**Calculated outward shift of the neighbours, maximum shift of a host atom and defect formation energy of point defects in crystals that contain silver**

The following table gives outward shift of the neighbours, maximum shift of a host atom and defect formation energy for 8 point defects in crystals that contain silver. The values were obtained with r2SCAN, as implemented in VASP 6.6.1.

| crystal | crystal structure | defect | mean outward shift of neighbours (Å) | max. shift of a host atom (Å) | defect formation energy (eV) |
|---|---|---|---|---|---|
| Al9CuAg2 | P4/mmm | Al vacancy (site 3 of 4), cell of 23 atoms | −0.06 | 0.23 | 0.42 |
| Na3In2Ag | Fd-3m | In-on-Na antisite, cell of 24 atoms | −0.06 | 0.11 | 0.07 |
| InAg3 | P-3m1 | Ag-on-In antisite, cell of 36 atoms | −0.03 | 0.05 | −0.07 |
| Ag6AuPd | P4/mmm | Pd-on-Au antisite, cell of 32 atoms | −0.02 | 0.02 | −0.07 |
| In2Ag9Au | P4/mmm | Au-on-In antisite, cell of 24 atoms | −0.02 | 0.03 | −0.11 |
| Ag2PdO2 | Immm | Ag-on-Pd antisite, cell of 35 atoms | 0.24 | 0.25 | 1.03 |
| Ag5Pb2O6 | P-31m | Pb vacancy, cell of 25 atoms | 0.34 | 0.35 | 5.93 |
| CuAgS | Cmcm | S-on-Ag antisite, cell of 24 atoms | 0.41 | 0.55 | 0.90 |

As a tendency, the defect formation energy is higher for the crystals with a larger maximum shift of a host atom. The Au-on-In antisite in In2Ag9Au and the Pd-on-Au antisite in Ag6AuPd run against this tendency. The maximum shift of a host atom is 0.03 Å for the Au-on-In antisite in In2Ag9Au and 0.02 Å for the Pd-on-Au antisite in Ag6AuPd, but the defect formation energy of the Au-on-In antisite in In2Ag9Au, −0.11 eV, is lower than that of the Pd-on-Au antisite in Ag6AuPd, −0.07 eV. Among these crystals, the defect formation energy is highest for the Pb vacancy in Ag5Pb2O6, at 5.93 eV, and lowest for the Au-on-In antisite in In2Ag9Au, at −0.11 eV. The defects carry no charge, and the pure elements serve as the reservoir for exchanged atoms in the energies.